The calculated distance to the site's neighbours, change in volume per atom and maximum gap near the Fermi level of a set of point defects in crystals that contain cadmium

The table brings together 10 point defects in crystals that contain cadmium and their distance to the site's neighbours, change in volume per atom and maximum gap near the Fermi level, every figure the result of a calculation with r2SCAN, run in the unnamed code.

```
crystal,crystal structure,defect,mean distance to neighbours (Å),change in volume (%),max. gap near the Fermi level (eV)
CdPb4Te5,I4/m,"Sb-doped, cell of 40 atoms",3.0953,-0.4,0.229
CdHgTeS,P-4m2,"Cl-doped, cell of 32 atoms",2.9757,2.3,0.242
ZnCdTe2,P3m1,11.1% In,2.8947,1.0,1.120
CdPbTeS,R3m,7.69% As,2.8931,-0.8,0.477
Cd3TeSe2,Cmc2_1,"Sb-doped, cell of 36 atoms",2.7699,1.0,0.650
Zn4CdTe4Se,Imm2,"Hg-doped, cell of 50 atoms",2.7588,0.1,1.417
CdPbSeS,R3m,"In-doped, cell of 28 atoms",2.7210,-0.6,0.677
CdAs2,I4_122,"Si-doped, cell of 24 atoms",2.4885,-0.2,0.623
Cd3SeS2,P3m1,8.33% Ga,2.4185,-0.6,0.925
CdHClO,P6_3mc,"F-doped, cell of 32 atoms",0.9976,3.2,2.789
```

For maximum gap near the Fermi level, F-doped CdHClO sits at the upper end of the table with 2.789 eV and Sb-doped CdPb4Te5 at the lower end with 0.229 eV. As a loose trend, the distance to the site's neighbours is smaller in those crystals whose maximum gap near the Fermi level is larger. The trend is not without exceptions. The maximum gap near the Fermi level of ZnCdTe2 with 11.1% In is larger than that of Si-doped CdAs2, 1.120 eV compared with 0.623 eV, but the distance to the site's neighbours of ZnCdTe2 with 11.1% In is larger: 2.8947 Å against 2.4885 Å. A further exception comes from Hg-doped Zn4CdTe4Se and Cd3SeS2 with 8.33% Ga. The maximum gap near the Fermi level of Hg-doped Zn4CdTe4Se is larger, 1.417 eV compared with 0.925 eV, but its distance to the site's neighbours of 2.7588 Å is larger than the 2.4185 Å found for Cd3SeS2 with 8.33% Ga. The 3 crystals that contain lead have a mean maximum gap near the Fermi level of 0.461 eV, against 1.109 eV for the rest.